**Crystals that contain gold: Fermi velocity and density of states near the Fermi level**

In FLEUR MaX-R8.1, with PW91, the Fermi velocity and density of states near the Fermi level were calculated for 17 crystals that contain gold, and the table reports the results. The crystal structures had been relaxed with PBE before these calculations. The mean atomic mass is not a calculated result but follows from the formula.

```
crystal	structure	mean Fermi velocity (×10⁵ m/s)	mean atomic mass (u)	DOS within 0.2 eV of the Fermi level (states/eV per atom)
NiAgAuPd	Cm	2.7	117.49	0.990
FeAu3	C2/m	3.9	161.69	0.724
GaAuTe2	R-3m	8.3	130.47	0.523
CuAuO2	R-3m	3.2	73.13	0.501
NiAuSn2	P-3m1	7.1	123.27	0.474
AuRhSn2	P-3m1	7.8	134.32	0.474
AuPtSn2	P-3m1	7.2	157.37	0.473
In2Au	R3m	10.6	142.20	0.440
CuAuPtSn	F-43m	8.4	143.58	0.421
LuInAu2	Heusler	9.0	170.93	0.420
CaInAu2	Heusler	9.4	137.21	0.381
AgAuSn2	P-3m1	10.2	135.56	0.378
AuSn	NiAs type	11.3	157.84	0.335
Ag2AuSn	Heusler	10.7	132.85	0.300
Ag3Au	Cu3Au type	10.5	130.15	0.276
ZnAu	NiAs type	10.8	131.18	0.255
Zn2CuAu	Heusler	13.6	97.82	0.247
```

Where the Fermi velocity is higher, the density of states near the Fermi level is usually lower. An exception is In2Au against CaInAu2: In2Au has the higher Fermi velocity of the two (10.6 ×10⁵ m/s against 9.4 ×10⁵ m/s), yet its density of states near the Fermi level of 0.440 states/eV per atom is higher than that of CaInAu2 (0.381 states/eV per atom). A further case runs counter to this pattern. Of the two, GaAuTe2 has the higher Fermi velocity (8.3 ×10⁵ m/s, against 7.1 ×10⁵ m/s for NiAuSn2), and still its density of states near the Fermi level is higher, with 0.523 states/eV per atom compared with 0.474 states/eV per atom. The Fermi velocity ranges from 2.7 ×10⁵ m/s for NiAgAuPd to 13.6 ×10⁵ m/s for Zn2CuAu.